The table lists elastic constant C11, mean nearest-neighbour distance and elastic constant C12 for 17 crystals of two elements, calculated with PET-OMat-S+D3(BJ) in UPET.

| crystal | structure | C11 (GPa) | mean nearest-neighbour distance (Å) | C12 (GPa) |
|---|---|---|---|---|
| GaN | zinc blende | 261.43 | 1.956 | 131.21 |
| MgO | zinc blende | 155.04 | 1.981 | 102.10 |
| CdO | zinc blende | 107.95 | 2.214 | 92.20 |
| SnC | zinc blende | 206.69 | 2.184 | 87.17 |
| ZnS | zinc blende | 102.55 | 2.329 | 63.36 |
| AlAs | Pa-3 | 121.17 | 2.430 | 45.99 |
| BeTe2 | Pa-3 | 88.23 | 2.664 | 44.62 |
| ZnTe | wurtzite | 78.59 | 2.636 | 41.09 |
| HgTe | zinc blende | 52.90 | 2.838 | 35.25 |
| CO2 | P4_12_12 | 353.17 | 1.379 | 29.88 |
| La2Se3 | R-3m | 66.81 | 2.935 | 25.64 |
| Bi3Sb5 | R3m | 72.67 | 2.963 | 24.91 |
| CaH2 | fluorite | 105.67 | 2.320 | 24.13 |
| MgCl2 | R-3m | 72.16 | 2.503 | 19.00 |
| AlCl3 | R-3c | 81.25 | 2.341 | 11.94 |
| NbF5 | I4/m | 15.17 | 1.923 | 7.35 |
| InF3 | R-3c | 44.47 | 2.102 | -2.39 |

In this table, a higher elastic constant C11 usually comes with a higher elastic constant C12. An exception: CO2 has a higher elastic constant C11 than CdO (353.17 GPa against 107.95 GPa), yet its elastic constant C12 is lower (29.88 GPa against 92.20 GPa). The same deviation occurs for AlCl3 and HgTe. With 81.25 GPa against 52.90 GPa, AlCl3 has the higher elastic constant C11, yet its elastic constant C12 of 11.94 GPa is lower than the 35.25 GPa of HgTe. Mean elastic constant C12: 74.73 GPa for the 3 crystals that contain oxygen, 39.95 GPa for the remaining ones.